## A table of band gap, effective hole mass and effective electron mass for crystals that contain aluminium

We calculated the band gap, effective hole mass and effective electron mass for 10 crystals that contain aluminium, using revPBE in SIESTA, and collected the results in the table that follows. Before any of this, the structures had been relaxed with a different method, PBE.

```
crystal,structure,band gap (eV),hole mass (mₑ),electron mass (mₑ)
ScAlGa2O6,R3,3.87,2.14,0.4
Al4InSb5,R3m,0.81,0.16,0.1
LaYAl2O6,P-3m1,3.46,1.71,0.4
Sc2AlIn2N5,R3m,1.76,0.69,0.6
LaAl2BiO6,P-3m1,2.31,1.91,0.5
CaHfAl2O6,Imm2,4.22,1.20,1.2
Al4SbAsP2,R3m,0.38,0.28,0.4
LaScAl2O6,P-3m1,3.55,1.70,0.4
CaAl4PbSe8,P422,2.56,1.09,0.4
Zn2Al2O5,P6_3/mmc,2.19,1.17,0.3
```

Looking across the table, a larger band gap tends to come with a larger effective hole mass. The tendency does not hold for every pair. CaHfAl2O6 has the larger band gap (4.22 eV against 2.31 eV for LaAl2BiO6), yet its effective hole mass of 1.20 mₑ is smaller than that of LaAl2BiO6, at 1.91 mₑ.

Of all the crystals here, the band gap is largest for CaHfAl2O6 (4.22 eV) and smallest for Al4SbAsP2 (0.38 eV). The 6 crystals that contain oxygen have a mean band gap of 3.27 eV, while the others average 1.38 eV.